# Maximum gap near the Fermi level and maximum atomic spin moment of point defects in crystals that contain oxygen

The table gives calculated values for 18 point defects in crystals that contain oxygen. It shows the maximum gap near the Fermi level and maximum atomic spin moment. We used HSEsol in VASP for all of them. The crystal structures were relaxed with PBEsol before these calculations.

```
crystal     crystal structure                                      defect  max. gap near the Fermi level (eV)  max. spin moment of an atom (μB)
Ba2LaSbO6                 R-3                  Mg-doped, cell of 40 atoms                               4.752                             0.072
Mg4TiSiO8                P3m1                                     12.5% F                               4.673                             0.873
ZrHfO4                 P2_1/m                                     12.5% F                               4.487                             0.378
GeO2                   P3_221                                    16.7% Al                               3.816                             0.355
Al4Bi2O9                 Pbam                Bi vacancy, cell of 29 atoms                               3.560                             0.577
Sc2AlInO6                  R3                  Ce-doped, cell of 40 atoms                               3.347                             0.956
ScBiO3                    R3c                  Ti-doped, cell of 30 atoms                               3.043                             0.779
LaYTa2O8                   P2           Ta interstitial, cell of 25 atoms                               2.963                             0.359
La2Si3N4O3            P-42_1m                                     16.7% B                               2.851                             0.172
Sc2ZnO4                   R3m                  Ti-doped, cell of 28 atoms                               2.770                             0.875
La3Al3N2O6                 Cm  Al vacancy (3-fold site), cell of 27 atoms                               2.458                             0.332
MoO3                        –                              8.33% P, sheet                               1.745                             0.419
NaMnO2                    P-1                Na vacancy, cell of 31 atoms                               1.538                             3.714
TiO2                 P4_2/mnm                Ti vacancy, cell of 23 atoms                               1.533                             0.782
LaSc2RuO6                  R3                                      25% Zr                               1.486                             0.856
InCuO2               P6_3/mmc                Cu vacancy, cell of 31 atoms                               1.419                             0.205
TaNO                   P2_1/c                   C-doped, cell of 24 atoms                               1.235                             0.279
BaSrTi2O6                Amm2                                     16.7% N                               0.444                             0.567
```

Mg-doped Ba2LaSbO6 has the largest maximum gap near the Fermi level in the table, at 4.752 eV. BaSrTi2O6 with 16.7% N has the smallest maximum gap near the Fermi level, at 0.444 eV. For these crystals, the maximum gap near the Fermi level does not follow the maximum atomic spin moment in any clear way. The Bi vacancy in Al4Bi2O9 and BaSrTi2O6 with 16.7% N have almost the same maximum atomic spin moment, 0.577 μB and 0.567 μB. But their maximum gap near the Fermi level is clearly different: 3.560 eV for the Bi vacancy in Al4Bi2O9 and 0.444 eV for BaSrTi2O6 with 16.7% N.